Mean nearest-neighbour distance, Young's modulus and elastic constant C12 of crystals of space group Pm-3m

Each row is one of 8 crystals of space group Pm-3m. The columns give the mean nearest-neighbour distance, Young's modulus and elastic constant C12. These are calculated values (MACE-MPA-0+D3(BJ), MACE).

| crystal | mean nearest-neighbour distance (Å) | Young's modulus (GPa) | C12 (GPa) |
|---|---|---|---|
| K8SeO3 | 2.88 | 20.16 | 13.49 |
| CaSn3Se4 | 2.98 | 54.46 | 20.91 |
| CaSn3Se3S | 2.96 | 55.95 | 21.59 |
| CaSn3S4 | 2.88 | 57.54 | 30.42 |
| Ca3GeO | 2.56 | 113.77 | 30.96 |
| Ca3SiO | 2.55 | 110.85 | 38.22 |
| Sr3ZnO4 | 2.50 | 159.52 | 46.76 |
| Ca3ZnO4 | 2.34 | 191.71 | 68.53 |

Crystals with a higher Young's modulus tend to have a higher elastic constant C12 as well. Take Ca3GeO and Ca3SiO. The Young's modulus of Ca3GeO is higher (113.77 GPa vs. 110.85 GPa), but its elastic constant C12 is lower (30.96 GPa vs. 38.22 GPa). This goes against the trend.